### Computed density of states near the Fermi level and Fermi velocity of crystals of space group R3m

The density of states near the Fermi level and Fermi velocity in the following table were computed in VASP with revTPSS, for 15 crystals of space group R3m.

```
crystal  DOS within 0.2 eV of the Fermi level (states/eV per atom)  mean Fermi velocity (×10⁵ m/s)
TaAlSiC                                                      0.254                            6.53
HfTiCN                                                       0.296                            6.75
TiTaCN                                                       0.329                            6.78
TiNbCN                                                       0.340                            6.38
TiVCN                                                        0.413                            4.35
HfWSiC                                                       0.418                            3.90
HfMoSiC                                                      0.438                            3.68
TiCrCN                                                       0.511                            3.35
PtGeTeS                                                      0.515                            8.29
HfTaSiC                                                      0.544                            4.67
TaGe2Sb                                                      0.563                            3.87
TiTaSiC                                                      0.564                            4.50
HfVSiC                                                       0.579                            3.29
TiRuCN                                                       0.711                            2.24
VGe2Sb                                                       0.746                            2.56
```

Crystals with a higher density of states near the Fermi level mostly have a lower Fermi velocity. This does not hold for PtGeTeS and TiNbCN. Although PtGeTeS has a higher density of states near the Fermi level, 0.515 states/eV per atom against 0.340 states/eV per atom, its Fermi velocity of 8.29 ×10⁵ m/s is higher than the 6.38 ×10⁵ m/s of TiNbCN. The 3 crystals that contain vanadium have a mean Fermi velocity of 3.40 ×10⁵ m/s, the others one of 5.08 ×10⁵ m/s.